# Minimum optical phonon frequency and band gap for a set of crystals of space group Fm-3m that contain oxygen

The table below lists the minimum optical phonon frequency and band gap of 8 crystals of space group Fm-3m that contain oxygen, all calculated with PBEsol in Quantum ESPRESSO.

| crystal | min. optical phonon at Γ (cm⁻¹) | band gap (eV) |
|---|---|---|
| Mg2HfTiO6 | -307.4 | 1.248 |
| BaSrZr2O6 | -145.8 | 3.219 |
| Sr2TaGaO6 | -114.8 | 3.994 |
| Ba2CdWO6 | -97.8 | 3.039 |
| Ba2CaMoO6 | -90.4 | 2.130 |
| Ba2YTaO6 | -89.7 | 3.433 |
| KBa2BrO6 | -49.6 | 1.473 |
| Ca6SnO8 | 123.5 | 3.272 |

Comparing the minimum optical phonon frequency with the band gap row by row, no consistent pattern shows up. The minimum optical phonon frequency spans from -307.4 cm⁻¹ for Mg2HfTiO6 up to 123.5 cm⁻¹ for Ca6SnO8.

Keep in mind that a negative value in this phonon table is really an imaginary frequency. An imaginary frequency indicates that the structure is unstable in this form.